## The maximum zone-centre phonon frequency without LO shift and mean nearest-neighbour distance of crystals that contain silver from calculation

I ran EAM calculations in LAMMPS 22 Jul 2025 for 13 crystals that contain silver, and the table gives their maximum zone-centre phonon frequency without LO shift and mean nearest-neighbour distance. Mean atomic masses are taken from the formulas and are not calculated results.

| crystal | max. phonon at Γ, no LO shift (cm⁻¹) | mean nearest-neighbour distance (Å) | mean atomic mass (u) |
|---|---|---|---|
| Fe2Co3Ag3 (P4mm) | 264.2 | 2.549 | 76.51 |
| CoCuAg (P2_1/m) | 255.7 | 2.569 | 76.78 |
| Co5CuAg6 (P3m1) | 275.0 | 2.635 | 83.79 |
| CoAg (CsCl type) | 211.1 | 2.642 | 83.40 |
| Cu2AgPt (P2) | 248.1 | 2.642 | 107.51 |
| CoAg2 (I4/mmm) | 212.3 | 2.705 | 91.56 |
| Ag3W4 (Fmm2) | 223.0 | 2.746 | 151.28 |
| TaAg5 (C2/m) | 167.8 | 2.787 | 120.05 |
| NiAg3 (Pmm2) | 191.0 | 2.790 | 95.58 |
| CuAg3 (Cu3Au type) | 187.2 | 2.817 | 96.79 |
| Ag3Au (Cmmm) | 182.3 | 2.856 | 130.15 |
| Al7Ag (Cmmm) | 297.0 | 2.861 | 37.09 |
| MgAg3 (Cu3Au type) | 274.5 | 2.951 | 86.98 |

The maximum zone-centre phonon frequency without LO shift and the mean atomic mass tend to move in opposite directions in this set. Against this trend, Ag3W4 has a mean atomic mass of 151.28 u, which is higher than the 96.79 u of CuAg3, although its maximum zone-centre phonon frequency without LO shift of 223.0 cm⁻¹ is higher than the 187.2 cm⁻¹ of CuAg3. Comparing Cu2AgPt with CoAg gives another exception, since for Cu2AgPt a higher maximum zone-centre phonon frequency without LO shift (248.1 cm⁻¹ against 211.1 cm⁻¹) comes together with a mean atomic mass that is higher (107.51 u against 83.40 u). In this set, Al7Ag has the highest maximum zone-centre phonon frequency without LO shift and TaAg5 the lowest maximum zone-centre phonon frequency without LO shift, with values of 297.0 cm⁻¹ and 167.8 cm⁻¹.